Using Quantum ESPRESSO and PBEsol, I worked out the maximum shift of a host atom and outward shift of the neighbours of 13 germanium vacancies in crystals that contain germanium. The results are gathered in the table.

\begin{tabular}{lrrrr}
\hline
crystal & crystal structure & defect & max. shift of a host atom (Å) & mean outward shift of neighbours (Å) \\
\hline
Mg2Ge & antifluorite & Ge vacancy, cell of 23 atoms & 0.05 & -0.048 \\
HfNiGe & half-Heusler & Ge vacancy, cell of 23 atoms & 0.07 & 0.070 \\
MoSiGe & I4mm & Ge vacancy, cell of 26 atoms & 0.18 & -0.022 \\
W2Ge3 & I4/mmm & Ge vacancy (14-fold site), cell of 24 atoms & 0.22 & -0.019 \\
TiPdGe & P-62m & Ge vacancy (next to 6 Pd and 3 Ti), cell of 26 atoms & 0.33 & -0.184 \\
Ge3Sn3N8 & Pm & Ge vacancy (site 1 of 3), cell of 27 atoms & 0.46 & 0.033 \\
Ge6Te3SeS2 & P1 & Ge vacancy (site 5 of 6), cell of 23 atoms & 0.46 & 0.002 \\
Si3Ge5 & R3m & Ge vacancy (site 4 of 10), cell of 47 atoms & 0.56 & -0.397 \\
GeO2 & P3\_221 & Ge vacancy, cell of 26 atoms & 0.62 & -0.207 \\
Si3Ge4Sn & R3m & Ge vacancy (site 2 of 4), cell of 31 atoms & 0.70 & -0.320 \\
SiGeO4 & P2\_1 & Ge vacancy, cell of 23 atoms & 0.92 & -0.356 \\
Si9Ge5 & R3m & Ge vacancy (site 2 of 5), cell of 41 atoms & 2.06 & -0.602 \\
Si3Ge4 & R3m & Ge vacancy (site 6 of 8), cell of 41 atoms & 2.16 & -0.595 \\
\hline
\end{tabular}

The outward shift of the neighbours and the maximum shift of a host atom largely move against each other: the larger the one, the smaller the other, as a rule. The tendency does not hold for the Ge vacancy in Ge3Sn3N8 compared with the Ge vacancy in Mg2Ge. Although the outward shift of the neighbours of the Ge vacancy in Ge3Sn3N8 is larger (0.033 Å against -0.048 Å), its maximum shift of a host atom, 0.46 Å, is larger than the 0.05 Å of the Ge vacancy in Mg2Ge.

A further case is the Ge vacancy in Ge6Te3SeS2 compared with the Ge vacancy in MoSiGe. Here the Ge vacancy in Ge6Te3SeS2 has the larger outward shift of the neighbours (0.002 Å, against -0.022 Å for the Ge vacancy in MoSiGe), and still its maximum shift of a host atom of 0.46 Å is larger than the 0.18 Å I obtained for the Ge vacancy in MoSiGe. The 6 crystals that contain silicon average -0.382 Å in outward shift of the neighbours. The remaining ones average -0.050 Å.